Formation energy, density and volume per atom calculated for crystals of three elements

For 11 crystals of three elements we calculated the formation energy, density and volume per atom with PBE, using VASP 6.6.1. The results are collected in the table below.

```
crystal           formation energy (eV/atom)  density (g/cm³)  volume per atom (Å³)
GeSnC14 (Imm2)                        0.9913             4.75                 7.863
MgAu4Sn (F-43m)                      -0.1650            12.63                20.392
In2AsP (I-42d)                       -0.2354             4.98                27.987
ZnHg4S5 (I-4m2)                      -0.2453             6.69                25.510
In2TeS2 (C2)                         -0.3653             5.30                26.411
LaZn2Si2 (Imm2)                      -0.3692             5.70                18.972
CoIrSi4 (P4/mmm)                     -0.4745             7.10                14.163
AgMo6S8 (R-3)                        -0.6517             5.63                18.474
Mg2SbBr (R-3m)                       -0.6613             3.82                27.171
Mg2HgSe3 (P-3m1)                     -0.7851             6.05                22.253
ScBiO3 (P4mm)                        -2.2864             6.71                14.944
```

At 0.9913 eV/atom, the formation energy of GeSnC14 is the highest in the set. The lowest value, -2.2864 eV/atom, belongs to ScBiO3. Within this set, the density does not vary with the formation energy in any systematic way.